**Films that contain zirconium: work function and density of states near the Fermi level**

For 8 films that contain zirconium, the work function and density of states near the Fermi level were calculated with optB88-vdW using CP2K. The results are given below. The calculations used structures previously relaxed with r2SCAN.

```
crystal        crystal structure    film  work function (eV)  DOS within 0.2 eV of the Fermi level (states/eV per atom)
Zr2CN(11-20)                R-3m   9.8 Å               3.412                                                       0.42
ZrTiN2(110)               P4/mmm   8.8 Å               2.564                                                       0.45
ZrB2(10-11)               P6/mmm   8.6 Å               4.415                                                       0.25
MgZr(11-20)                 R-3m   6.1 Å               3.566                                                       1.15
ZrHf4N5(010)                Immm   9.0 Å               2.494                                                       0.43
Zr2NbCN2(010)               Imm2   4.5 Å               3.052                                                       0.44
ZrWSi2(010)               Pmc2_1  10.0 Å               3.784                                                       0.56
ZrHfN2(11-20)              P-6m2   4.7 Å               3.866                                                       0.66
```

MgZr(11-20) shows the highest density of states near the Fermi level, 1.15 states/eV per atom, while ZrB2(10-11) shows the lowest density of states near the Fermi level, 0.25 states/eV per atom. Within this set, the work function does not follow the density of states near the Fermi level in any clear way.